### Calculated values: electron affinity, surface energy, band gap and ionisation energy of films that contain sulfur

Listed below are the electron affinity, surface energy, band gap and ionisation energy of 8 films that contain sulfur. All values were calculated with r2SCAN in VASP.

```
crystal            crystal structure    film  electron affinity (eV)  surface energy (J/m²)  band gap (eV)  ionisation energy (eV)
Hg5Te2S3(11-20)                  R3m   8.8 Å                     4.3                   0.08           1.15                    5.45
Pb3Se2S(010)                    Immm  12.1 Å                     3.2                   0.19           1.48                    4.63
PbS(001)                   rock salt  12.0 Å                     2.9                   0.20           1.71                    4.62
ZnPbSeS(10-10)                P6_3mc  10.2 Å                     4.0                   0.21           1.44                    5.44
Ga4CdBi4S(010)                   R3m   8.9 Å                     3.8                   0.35           0.74                    4.52
Cd5SeS4(100)                    Imm2   6.2 Å                     4.0                   0.47           2.09                    6.05
ZnCd2S3(100)                      C2  18.0 Å                     4.2                   0.47           2.04                    6.27
Mg2Zn2SeS3(11-20)               P3m1   7.9 Å                     3.1                   0.53           3.17                    6.23
```

Among these crystals, Mg2Zn2SeS3(11-20) has the highest surface energy, at 0.53 J/m², and Hg5Te2S3(11-20) the lowest surface energy, at 0.08 J/m². Crystals with a higher surface energy tend to have a larger band gap. Compared with Pb3Se2S(010), Ga4CdBi4S(010) has the higher surface energy (0.35 J/m² against 0.19 J/m²), yet its band gap is smaller, at 0.74 eV against 1.48 eV. Crystals that contain cadmium (3 in the table) average 0.43 J/m² in surface energy, the others 0.24 J/m².